### Table of crystals that contain oxygen with their density and band gap

The table below lists the density and band gap of 11 crystals that contain oxygen, all calculated with RPBE in SIESTA. With RPBE, calculated band gaps usually come out below measured ones.

| crystal | density (g/cm³) | band gap (eV) |
|---|---|---|
| SrHfO3 (I4/mcm) | 7.295 | 4.0 |
| KTaO3 (R-3) | 5.501 | 4.5 |
| LiTaO3 (R3c) | 7.016 | 3.7 |
| CaZrO3 (cubic perovskite) | 4.121 | 3.2 |
| NiAg2O2 (R-3m) | 7.874 | 0.0 |
| CaRuO3 (cubic perovskite) | 5.060 | 0.0 |
| Sr3Mo2O7 (I4/mmm) | 5.567 | 0.0 |
| AlCuO2 (R-3m) | 4.839 | 1.7 |
| Hf3GeO8 (P3) | 3.665 | 4.7 |
| SnO (rock salt) | 6.386 | 0.0 |
| MoO3 (ReO3 type) | 4.230 | 0.0 |

A similar density doesn't mean a similar band gap here. KTaO3 and Sr3Mo2O7 have 5.501 g/cm³ and 5.567 g/cm³, but 4.5 eV and 0.0 eV. As far as this table goes, the band gap doesn't follow the density in any consistent way.